### Crystals of space group R3m that contain sulfur: volume per atom, band gap and density

The table covers 13 crystals of space group R3m that contain sulfur. Their volume per atom, band gap and density were not measured but calculated, using PBE as implemented in the unnamed code. Unlike the other columns, the mean atomic mass came directly from the formula of each crystal.

| crystal | volume per atom (Å³) | band gap (eV) | density (g/cm³) | mean atomic mass (u) |
|---|---|---|---|---|
| RbTlS | 37.20 | 1.81 | 4.790 | 107 |
| Sb3S2 | 32.81 | 0.00 | 4.346 | 86 |
| GaBi2Sb3S | 31.39 | 0.00 | 6.689 | 126 |
| In2S | 28.36 | 0.00 | 5.108 | 87 |
| Cd5Se3S2 | 28.21 | 0.57 | 5.081 | 86 |
| TeS2 | 27.43 | 0.94 | 3.869 | 64 |
| ZnCd3Se3S | 27.12 | 0.70 | 5.140 | 84 |
| SnPb3S4 | 27.00 | 0.17 | 6.678 | 109 |
| CdS | 26.09 | 1.01 | 4.598 | 72 |
| InRuS3 | 20.95 | 0.00 | 4.948 | 62 |
| GaS2 | 18.60 | 0.00 | 3.983 | 45 |
| Ti2S | 16.07 | 0.00 | 4.402 | 43 |
| W2S | 15.03 | 0.00 | 14.726 | 133 |

The density was highest for W2S and lowest for TeS2, with values of 14.726 g/cm³ and 3.869 g/cm³. In most pairs of crystals, the one with the higher mean atomic mass also had the higher density.

An example that did not follow was RbTlS against ZnCd3Se3S. The mean atomic mass was 107 u for RbTlS and 84 u for ZnCd3Se3S, yet the density of RbTlS (4.790 g/cm³) was lower than that of ZnCd3Se3S (5.140 g/cm³). Compared with ZnCd3Se3S, RbTlS has heavier atoms yet a lower density. Each atom of RbTlS occupies 37.20 Å³ on average, against 27.12 Å³ in ZnCd3Se3S, and this difference accounts for the result.

PBE usually underestimates band gaps compared with measurement, and the values here were calculated with it.